Computed band gaps across crystals that contain germanium

Using VASP 6.6.1 with PBEsol+D3(BJ), we computed the band gaps for a set of 7 crystals that contain germanium, listed in the table that follows. We took structures that had already been relaxed with r2SCAN. One column, the mean atomic mass, is simply worked out from the formula rather than calculated.

```
crystal            mean atomic mass (u)  band gap (eV)
Cu3Ge (P6_3/mmc)                  65.82           0.00
NaGe5 (P-42_1m)                   64.36           0.00
Si2Ge2SnC (P3m1)                  55.36           0.00
GeSnO4 (Pc)                       42.56           2.66
SiGeSn2O8 (P1)                    38.84           2.77
Sr2SiGeO6 (Fm-3m)                 37.19           1.32
GeO2 (rutile)                     34.88           1.67
```

The 4 crystals that contain oxygen have a mean band gap of 2.10 eV, compared with 0.00 eV for the rest. There is a general tendency for a higher mean atomic mass to come with a smaller band gap, with some exceptions. Compare GeSnO4 with Sr2SiGeO6: the mean atomic mass is higher for GeSnO4 (42.56 u against 37.19 u), while the band gap is larger (2.66 eV against 1.32 eV).